## Computed work function, band gap and mean nearest-neighbour distance for films with (110) faces

Below are 8 films with (110) faces with their work function, band gap and mean nearest-neighbour distance. The values come from calculations with r2SCAN, run in VASP.

| crystal | crystal structure | film | work function (eV) | band gap (eV) | mean nearest-neighbour distance (Å) |
|---|---|---|---|---|---|
| AuSn(110) | P4/mmm | 4.9 Å | 4.4 | 0.0 | 2.9072 |
| YIr(110) | CsCl type | 19.1 Å | 3.8 | 0.0 | 2.9174 |
| ZrTi2CN2(110) | I4/mmm | 4.4 Å | 2.6 | 0.0 | 2.0862 |
| TiNbCu2(110) | P4mm | 6.6 Å | 4.4 | 0.0 | 2.5436 |
| Pd8Mo(110) | I4/mmm | 5.8 Å | 4.8 | 0.0 | 2.6801 |
| V2In(110) | I4/mmm | 11.2 Å | 4.5 | 0.0 | 2.5259 |
| Al2Ru(110) | I4/mmm | 4.5 Å | 4.6 | 0.0 | 2.5597 |
| WMo2(110) | I4/mmm | 6.7 Å | 4.8 | 0.0 | 2.6648 |

No clear link between mean nearest-neighbour distance and work function appears in these data. Of these crystals, YIr(110) has the largest mean nearest-neighbour distance, at 2.9174 Å. ZrTi2CN2(110) has the smallest mean nearest-neighbour distance, at 2.0862 Å.